For 17 hafnium-doped crystals that contain oxygen I calculated the change in volume per atom, substitution energy and distance to the site's neighbours with MACE-MPA-0, running the calculations in MACE. The table lists the results.

```
crystal    crystal structure                      defect  change in volume (%)  substitution energy (eV)  mean distance to neighbours (Å)
YAlO3                   Imma  Hf-doped, cell of 40 atoms                  -0.5                     1.189                           2.1604
Zr2SiGeO8                I-4  Hf-doped, cell of 24 atoms                  -0.8                    -0.494                           2.2215
In2Si2O7                C2/m  Hf-doped, cell of 33 atoms                   0.1                    -5.499                           2.1024
SrTiO3      cubic perovskite  Hf-doped, cell of 35 atoms                   2.2                    -1.000                           2.0543
ScAl2InO6                 R3  Hf-doped, cell of 40 atoms                   0.7                     0.177                           2.1091
LuTaO4                  P2/c  Hf-doped, cell of 24 atoms                   1.6                    -0.005                           2.1033
Mg2TiGeO6                 R3  Hf-doped, cell of 40 atoms                   1.2                    -0.935                           2.0837
ZnO                 wurtzite  Hf-doped, cell of 36 atoms                   2.8                    -2.619                           1.9735
Ba2ZrTiO6              Fm-3m  Hf-doped, cell of 40 atoms                  -0.4                    -0.682                           2.1110
Sr2TiTaO6             P4/mmm  Hf-doped, cell of 40 atoms                   1.6                    -0.653                           2.0569
La2Zr2O7               Fd-3m  Hf-doped, cell of 44 atoms                  -0.3                    -0.737                           2.0984
La4Y2O9                 P3m1  Hf-doped, cell of 45 atoms                   0.5                    -0.036                           2.0300
Y3TaO7                  Cmcm  Hf-doped, cell of 44 atoms                  -1.3                     1.425                           2.3642
Ba2ZrO4               I4/mmm  Hf-doped, cell of 35 atoms                  -0.5                    -0.736                           2.1042
TiO2                I4_1/amd  Hf-doped, cell of 30 atoms                   2.0                    -1.445                           2.0631
La2O3                  P-3m1  Hf-doped, cell of 30 atoms                  -2.8                     0.819                           2.2333
ZrO2                I4_1/amd  Hf-doped, cell of 54 atoms                  -0.3                    -0.667                           2.1024
```

Most crystals with a higher substitution energy also come out with a larger distance to the site's neighbours. This does not hold for Hf-doped La4Y2O9 and Hf-doped In2Si2O7: Hf-doped La4Y2O9 has the higher substitution energy of the two, -0.036 eV against -5.499 eV, and still the smaller distance to the site's neighbours, 2.0300 Å against 2.1024 Å. I find the highest substitution energy for Hf-doped Y3TaO7 (1.425 eV) and the lowest substitution energy for Hf-doped In2Si2O7 (-5.499 eV). Defect energies in this data set refer to neutral defects, with atoms exchanged with the pure elements.